The table lists the calculated density of states near the Fermi level and Drude plasma energy of 7 crystals of two elements. All values were obtained with revPBE in FLEUR. The geometries had been relaxed with PBEsol before the present calculations.

| crystal | structure | DOS within 0.2 eV of the Fermi level (states/eV per atom) | Drude plasma energy (eV) |
|---|---|---|---|
| SnAs | rock salt | 0.3 | 8.845 |
| TiMo | CsCl type | 1.7 | 8.637 |
| AlAg | P4/mmm | 0.4 | 8.274 |
| MgPd | CsCl type | 0.4 | 7.603 |
| TiRu | CsCl type | 0.3 | 4.951 |
| TiOs | CsCl type | 0.2 | 4.600 |
| YAs | rock salt | 0.1 | 2.433 |

TiMo shows the highest density of states near the Fermi level in the table, 1.7 states/eV per atom. The lowest density of states near the Fermi level, 0.1 states/eV per atom, belongs to YAs. Ordering the crystals by density of states near the Fermi level shows that the Drude plasma energy is generally higher where the density of states near the Fermi level is higher. AlAg and SnAs depart from this tendency. The density of states near the Fermi level of AlAg is higher (0.4 states/eV per atom against 0.3 states/eV per atom), but its Drude plasma energy is lower (8.274 eV against 8.845 eV).